The table below gives the lattice parameter a and density of 8 crystals with the bcc structure, all calculated with PBEsol+D3 in GPAW 26.7.0.

```
crystal	a (Å)	density (g/cm³)
W	3.132	19.9
Sb	3.709	7.9
Pb	3.857	12.0
Fe	2.778	8.7
Au	3.243	19.2
Pd	3.056	12.4
Sn	3.697	7.8
Zn	3.013	7.9
```

The lattice parameter a is largest for Pb, at 3.857 Å, and smallest for Fe, at 2.778 Å. Comparing density with lattice parameter a across these crystals, I find no recognisable pattern.